For 6 crystals with the half-Heusler structure, the formation energy, lattice parameter a, effective electron mass and minimum direct gap were calculated with r2SCAN-L, using VASP 6.6.1, and are given in the following table.

| crystal | formation energy (eV/atom) | a (Å) | electron mass (mₑ) | minimum direct gap (eV) |
|---|---|---|---|---|
| ZrPtGe | -0.9997 | 6.19 | 1.14 | 1.93 |
| TiGaAu | -0.3600 | 6.07 | 0.79 | 0.96 |
| NbGaPt | -0.6167 | 6.05 | 0.14 | 0.58 |
| NbInPt | -0.4575 | 6.27 | 0.13 | 0.52 |
| HfGaAu | -0.4513 | 6.23 | 0.42 | 1.00 |
| ZrGaAu | -0.5280 | 6.28 | 0.43 | 0.71 |

Crystals with a larger minimum direct gap tend to have a larger effective electron mass as well. An exception is HfGaAu compared with TiGaAu. Although HfGaAu has the larger minimum direct gap, 1.00 eV against 0.96 eV, its effective electron mass of 0.42 mₑ is smaller than the 0.79 mₑ of TiGaAu. The largest minimum direct gap in the table belongs to ZrPtGe, with 1.93 eV, and the smallest to NbInPt, with 0.52 eV. The series TiGaAu 0.96 eV, ZrGaAu 0.71 eV, HfGaAu 1.00 eV differs in one element only, taken from successive periods of the same group. The minimum direct gap is not monotonic along it.